**Ionisation energy, electron affinity and mean nearest-neighbour distance of films with (001) faces**

Here are 7 films with (001) faces. We calculated their ionisation energy, electron affinity and mean nearest-neighbour distance with r2SCAN, using the unnamed code.

```
crystal       crystal structure                     film  ionisation energy (eV)  electron affinity (eV)  mean nearest-neighbour distance (Å)
MgSiO3(001)                C2/m                   16.7 Å                    6.29                    2.81                                 1.69
Ag2SO3(001)              P2_1/c                    9.4 Å                    6.21                    3.29                                 1.76
FeAsSe(001)              P2_1/c                   10.8 Å                    5.14                    4.99                                 2.29
SiO2(001)              P4_12_12                   21.1 Å                    8.35                    3.83                                 1.60
InSb(001)                  Pa-3                    7.9 Å                    4.71                    3.95                                 2.81
HfTe2(001)                Fd-3m                   14.1 Å                    5.16                    5.08                                 2.84
CuAgCl2(001)                  –  11 Å, Cu at the surface                    5.37                    4.50                                 2.47
```

Which crystal has the largest mean nearest-neighbour distance? That's HfTe2(001), at 2.84 Å. The smallest belongs to SiO2(001), at 1.60 Å. The mean nearest-neighbour distance and the ionisation energy mostly pull in opposite directions. The crystals with the larger mean nearest-neighbour distance tend to have the lower ionisation energy. But look at HfTe2(001) and FeAsSe(001). HfTe2(001) has the larger mean nearest-neighbour distance, 2.84 Å against 2.29 Å. Yet its ionisation energy is higher: 5.16 eV against 5.14 eV.